# Results for crystals that contain tungsten: volume per atom and bulk modulus

This table holds volume per atom and bulk modulus of 11 crystals that contain tungsten, all worked out by calculation in tblite with GFN1-xTB.

| crystal | volume per atom (Å³) | bulk modulus (GPa) |
|---|---|---|
| WMoSe2S2 (Pm) | 18.205 | 54 |
| TaWMo2Se3S5 (Pm) | 17.771 | 54 |
| W2Se3S (P-3m1) | 18.333 | 57 |
| WMoSeS3 (P3m1) | 17.730 | 57 |
| ZrTaW2S8 (Pmm2) | 17.826 | 58 |
| TaWMo2S8 (Pmm2) | 17.182 | 58 |
| NbW3SeS7 (Pm) | 17.026 | 58 |
| W2Mo2TeS7 (P3m1) | 17.397 | 65 |
| NbW6 (Fmmm) | 16.919 | 281 |
| TaW12Mo (P-1) | 16.821 | 292 |
| NbW6 (C2/m) | 16.771 | 295 |

Crystals with a larger volume per atom mostly have a lower bulk modulus. One exception: W2Se3S has a larger volume per atom than TaWMo2Se3S5, 18.333 Å³ against 17.771 Å³, but a higher bulk modulus, 57 GPa against 54 GPa. Taking the 8 crystals that contain sulfur, the bulk modulus averages 58 GPa, against 289 GPa for the remainder.